## Calculated band gap and ionisation energy of films that contain magnesium

For 16 films that contain magnesium, I computed the band gap and ionisation energy with VASP at the HSE06 level, and the results are collected in the following table. The geometry of each crystal comes from a prior relaxation with PBE.

```
crystal	crystal structure	film	band gap (eV)	ionisation energy (eV)
Mg2TeS(010)	Cm	4.3 Å	3.8	6.6
Mg2Sn2BiAs3(11-20)	–	9 Å, Bi at the surface	0.8	5.1
MgZnCdO3(001)	–	9 Å, Cd at the surface	1.4	5.3
Mg2ZnCdO4(11-20)	R3m	6.2 Å	2.5	6.2
MgGeN2(11-20)	P3m1	4.9 Å	1.9	6.0
MgMnS2(010)	Cm	5.5 Å	2.2	5.5
Mg5Zn2O7(110)	–	10 Å, Zn at the surface	2.6	6.7
MgCdTe2(11-20)	R3m	4.6 Å	3.1	6.2
CaMg2BiAs(11-20)	–	10 Å, As at the surface	1.1	4.2
Mg3Bi2(11-20)	P-3m1	9.4 Å	0.5	4.3
MgZn2CdO4(010)	Amm2	8.0 Å	0.6	5.5
MgCdS2(11-20)	P3m1	6.2 Å	3.6	6.9
Mg2SeS(11-20)	P3m1	4.1 Å	3.9	6.8
MgZn2Te3(11-20)	P3m1	8.9 Å	2.8	6.0
Mg5Te2S3(100)	I-4m2	4.3 Å	2.6	5.4
MgCd2Te3(11-20)	P3m1	9.3 Å	2.5	6.0
```

A higher ionisation energy usually goes together with a larger band gap in this table. Compared with Mg5Te2S3(100), MgGeN2(11-20) has a higher ionisation energy, 6.0 eV against 5.4 eV. Its band gap, however, is smaller: 1.9 eV for MgGeN2(11-20) and 2.6 eV for Mg5Te2S3(100). The ionisation energy does not separate MgZn2CdO4(010) and Mg5Te2S3(100) (5.5 eV against 5.4 eV), but the band gap does, at 0.6 eV and 2.6 eV.